For 16 crystals of space group Immm, the volume per atom, net spin moment per atom and formation energy were calculated in VASP at the PBE+U level and are listed below. Mean atomic mass in the table comes from the chemical formula, not from the calculations.

```
crystal	volume per atom (Å³)	net moment per atom (μB)	mean atomic mass (u)	formation energy (eV/atom)
Gd6GaNi2	25.57	4.97	125.62	-0.29
Gd3Zn4Ge4	19.90	2.00	93.07	-0.47
EuPtGe2	21.18	1.76	123.08	-0.73
Gd3In5Ir6	20.91	1.55	157.08	-0.42
Gd3Ga8Pt3	18.82	1.53	115.34	-0.74
CaEu2Zn8	22.16	1.34	78.82	-0.25
Mn6SnO8	15.43	1.20	38.42	-1.72
Eu2LuRh3Si8	17.00	1.00	72.31	-0.52
Ca2Ni3O5	11.59	0.51	33.62	-1.88
GdFe6Os4Mo2	14.90	0.49	111.16	0.05
GdRuSiGe	18.85	0.01	89.76	-0.66
BaSrMn4O8	14.41	0.00	40.91	-2.31
MnZn2O3	10.60	0.00	38.95	-1.74
SrCa2Co2O5	13.38	0.00	36.56	-2.38
LaGdCu2Ge4	19.72	0.00	89.22	-0.55
BaSrV2O7	13.38	0.00	39.89	-2.78
```

Where net spin moment per atom is larger, volume per atom is usually larger too. Compare Ca2Ni3O5 with LaGdCu2Ge4. The net spin moment per atom of Ca2Ni3O5 is larger (0.51 μB against 0.00 μB), yet its volume per atom (11.59 Å³) is smaller than that of LaGdCu2Ge4 (19.72 Å³). Splitting the table, the 3 crystals that contain strontium average 0.00 μB in net spin moment per atom, while the remaining ones average 1.26 μB.